# Table of lattice parameter a and band gap on the k-point mesh for crystals of space group I4_1/amd that contain oxygen

Calculated values of lattice parameter a and band gap on the k-point mesh are tabulated for 11 crystals of space group I4_1/amd that contain oxygen. The method is PBE+U and the program VASP 6.6.1. Gaps under 0.1 eV are given as zero.

```
crystal   a (Å)  gap on the k-point mesh (eV)
MgNi2O4    5.67                          0.28
V2AsO5     5.69                          0.00
GdVO4      7.31                          2.97
DyVO4      7.21                          2.99
Lu2Cr2O7   7.01                          0.88
ErVO4      7.15                          2.98
Ni2Tc2O7   7.07                          0.00
Ni2AsO5    5.57                          0.00
Ni2PO5     5.36                          0.00
Cr2Sn2O7   7.15                          1.22
V2SbO5     5.94                          0.00
```

A similar lattice parameter a need not mean a similar band gap on the k-point mesh: DyVO4 and Cr2Sn2O7 have lattice parameters a of 7.21 Å and 7.15 Å but band gaps on the k-point mesh of 2.99 eV and 1.22 eV. Where the lattice parameter a is larger, the band gap on the k-point mesh is mostly larger too. Ni2Tc2O7 and MgNi2O4 go against this: Ni2Tc2O7 has the larger lattice parameter a (7.07 Å against 5.67 Å), yet its band gap on the k-point mesh is smaller (0.00 eV against 0.28 eV). Averaged over the 4 crystals that contain nickel, the band gap on the k-point mesh is 0.07 eV, against 1.58 eV for the rest.